### Crystals of space group P3m1: effective hole mass, Poisson's ratio, band gap and elastic constant C33

Using the unnamed code with HSE06, we computed the effective hole mass, Poisson's ratio, band gap and elastic constant C33 of 8 crystals of space group P3m1. The table gives the values.

| crystal | hole mass (mₑ) | Poisson's ratio | band gap (eV) | C33 (GPa) |
|---|---|---|---|---|
| MgHfN2 | 0.504 | 0.3178 | 3.481 | 379.1 |
| MgZrN2 | 0.545 | 0.3176 | 3.330 | 361.4 |
| ZrZnN2 | 0.457 | 0.2964 | 3.243 | 368.1 |
| AlAgS2 | 0.668 | 0.3166 | 2.842 | 183.2 |
| ZrCdN2 | 0.454 | 0.3361 | 2.405 | 343.1 |
| AgGaS2 | 0.528 | 0.4043 | 1.834 | 175.6 |
| GaB2SbAs2 | 0.194 | 0.1926 | 1.002 | 246.3 |
| Al2GaSbAs2 | 0.207 | 0.2476 | 0.651 | 136.5 |

On the whole, the elastic constant C33 tended to be higher where the band gap was larger. Comparing MgZrN2 with ZrZnN2 gave an exception. MgZrN2 had a larger band gap, 3.330 eV against 3.243 eV, and still an elastic constant C33 that was lower, 361.4 GPa against 368.1 GPa. The highest elastic constant C33 in the table was found for MgHfN2, at 379.1 GPa. The lowest elastic constant C33 was that of Al2GaSbAs2, at 136.5 GPa.